Calculated quantities: Young's modulus and transverse speed of sound. Set: 10 crystals that contain cadmium. Method: MACE-MPA-0. Program: MACE.

| crystal | Young's modulus (GPa) | transverse speed of sound (km/s) |
|---|---|---|
| Mn2CdTe3 (P-6m2) | 33.7 | 1.4 |
| Mg3Zn2CdO6 (Pm) | 100.6 | 2.9 |
| ZnAl2In2CdO8 (Imm2) | 162.5 | 3.3 |
| MgAlGa3CdO8 (R3m) | 173.2 | 3.5 |
| Cd2GeSnAsP3 (Pc) | 48.9 | 2.0 |
| Li4CdRh2Pb (R3m) | 52.5 | 1.7 |
| Mg2ZnCdTe4 (Cm) | 36.5 | 1.8 |
| Mg2Zn2CdO5 (Imm2) | 98.2 | 2.8 |
| Al2In2CdHgO8 (Pm) | 100.8 | 2.3 |
| GaInCdTe4 (P222) | 33.1 | 1.5 |

Crystals with a higher transverse speed of sound mostly have a higher Young's modulus as well. Compare Mg3Zn2CdO6 (transverse speed of sound 2.9 km/s, Young's modulus 100.6 GPa) with Al2In2CdHgO8 (transverse speed of sound 2.3 km/s, Young's modulus 100.8 GPa). Here the crystal with the higher transverse speed of sound has the lower Young's modulus. The highest transverse speed of sound in the table belongs to MgAlGa3CdO8 (3.5 km/s), the lowest to Mn2CdTe3 (1.4 km/s).